A table of density, volume per atom and formation energy for crystals that contain germanium

Calculations with PBEsol, carried out in the unnamed plane-wave code, give the density, volume per atom and formation energy of the 16 crystals that contain germanium listed below. Derived from the formula alone, the mean atomic mass is not a calculated result.

```
crystal      structure  density (g/cm³)  volume per atom (Å³)  formation energy (eV/atom)  mean atomic mass (u)
SiGeO4           P-3m1              2.4                 18.90                      -2.148                  27.5
GeS2              Fdd2              2.8                 27.51                      -0.349                  45.6
Si9GeSn2          P31m              3.5                 22.32                       0.098                  46.9
Si7GeSn2            Cm              3.7                 22.80                       0.081                  50.7
Mg2SiGeN4           Pc              3.8                 11.21                      -0.968                  25.7
Si2GeC              Cm              3.9                 14.91                       0.289                  35.2
K2Ag2SiGeO6         C2              4.6                 14.69                      -1.559                  40.9
Ge3N4             P31c              5.2                 12.47                      -0.158                  39.1
TiVSi3Ge          C222              5.2                 13.51                      -0.539                  42.6
ZnBeGe2N4          I-4              5.6                 10.22                      -0.488                  34.5
TiGe         NiAs type              5.8                 17.37                      -0.468                  60.2
Si2Ge2PbC5         R3m              6.3                 12.38                       0.479                  46.9
Y4Pt4GeSn3       P-43m              9.4                 23.09                      -1.006                 130.4
TiWGe             I4mm             11.1                 15.18                      -0.263                 101.4
PdPt5Si5Ge        Pmm2             12.3                 14.52                      -0.616                 107.9
Ir4SiGe          P-6m2             17.4                 13.87                      -0.173                 144.9
```

Of all the entries, Ir4SiGe reaches the highest density and SiGeO4 the lowest density, at 17.4 g/cm³ and 2.4 g/cm³ respectively. In most cases, a crystal with a higher mean atomic mass also has a higher density. Si9GeSn2 and ZnBeGe2N4 run against this tendency: the mean atomic mass of Si9GeSn2 is higher (46.9 u against 34.5 u), yet its density is lower (3.5 g/cm³ against 5.6 g/cm³). In the comparison of Si9GeSn2 and ZnBeGe2N4, the heavier atoms belong to Si9GeSn2, yet the lower density does too. Its atoms take up more room (22.32 Å³ against 10.22 Å³), and that accounts for the difference. Further, the density of Si7GeSn2 (3.7 g/cm³) is lower than that of Ge3N4 (5.2 g/cm³), even though Si7GeSn2 has the higher mean atomic mass of the two, with 50.7 u against 39.1 u. Although its atoms are heavier, Si7GeSn2 is the less dense of the two. The reason is that they take up more room, with a volume per atom of 22.80 Å³ against 12.47 Å³ for Ge3N4, and density is mean atomic mass divided by volume per atom.